All band gap and electron affinity values in the following table come from PBE calculations in SIESTA. The table covers 14 films that contain oxygen. The crystal structures come from an earlier relaxation with PBEsol.

| crystal | crystal structure | film | band gap (eV) | electron affinity (eV) |
|---|---|---|---|---|
| CdSnO3(11-20) | R-3 | 11.0 Å | 1.1 | 5.65 |
| Al4GeO8(001) | C2/m | 15.1 Å | 2.0 | 4.62 |
| MgTa2O6(001) | P4_2/mnm | 13.8 Å | 2.7 | 4.61 |
| ScGa2InO6(10-10) | P-3m1 | 5.7 Å | 2.2 | 4.44 |
| GaInO3(0001) | R-3 | 9.4 Å | 2.0 | 4.37 |
| LuNbO4(110) | I4_1/amd | 10.1 Å | 3.7 | 3.54 |
| ZnBe3O4(110) | Amm2 | 6.4 Å | 2.7 | 3.34 |
| NaNbO3(10-11) | R-3 | 13.3 Å | 3.8 | 2.39 |
| MgO(110) | rock salt | 14.9 Å | 2.2 | 2.13 |
| SrZrO3(001) | Pnma | 8.6 Å | 3.5 | 1.90 |
| Al2O3(0001) | R-3c | 13.0 Å | 5.1 | 1.54 |
| Sc2O3(11-20) | P-3m1 | 10.1 Å | 3.2 | 1.52 |
| LaClO(100) | P4/nmm | 6.1 Å | 4.0 | 1.10 |
| Y2O3(0001) | R-3c | 7.5 Å | 3.2 | 0.85 |

On the whole, electron affinity falls as band gap rises in this table, though not in every case. Among the exceptions I count NaNbO3(10-11) and Sc2O3(11-20). Here the crystal with the larger band gap, NaNbO3(10-11) (3.8 eV against 3.2 eV), has the larger electron affinity (2.39 eV against 1.52 eV). The band gap ranges from 1.1 eV for CdSnO3(11-20) up to 5.1 eV for Al2O3(0001).